# Elastic constant C11, elastic constant C12 and volume per atom for a set of crystals that contain phosphorus

This table contains calculated values of elastic constant C11, elastic constant C12 and volume per atom for 9 crystals that contain phosphorus. All calculations were done in the unnamed plane-wave code using r2SCAN+SOC.

| crystal | structure | C11 (GPa) | C12 (GPa) | volume per atom (Å³) |
|---|---|---|---|---|
| Al4PN3 | P-43m | 243 | 121.84 | 12.60 |
| Ga4PN3 | P-43m | 230 | 114.73 | 13.36 |
| In4PN3 | P-43m | 150 | 95.16 | 17.82 |
| InP | rock salt | 165 | 45.83 | 20.70 |
| Al4SbAsP2 | R3m | 140 | 44.93 | 23.17 |
| Ga4SbAsP2 | R3m | 137 | 41.92 | 22.91 |
| Ga7Sb3P4 | R3 | 139 | 39.62 | 23.54 |
| In4SbAsP2 | R3m | 99 | 38.66 | 28.66 |
| Sr3BiP | Pm-3m | 85 | 5.94 | 38.25 |

The largest volume per atom in the table is that of Sr3BiP, 38.25 Å³, and the smallest is that of Al4PN3, 12.60 Å³. For most crystals in the table, a higher elastic constant C12 corresponds to a smaller volume per atom.

Al4SbAsP2 has a higher elastic constant C12 than Ga4SbAsP2 (44.93 GPa against 41.92 GPa), but its volume per atom is larger (23.17 Å³ against 22.91 Å³). For Al4SbAsP2 23.17 Å³, Ga4SbAsP2 22.91 Å³, In4SbAsP2 28.66 Å³, where only one element changes down its group, the volume per atom rises at some steps and falls at others. The 3 crystals that contain nitrogen have a mean volume per atom of 14.59 Å³. For the others, the mean is 26.20 Å³.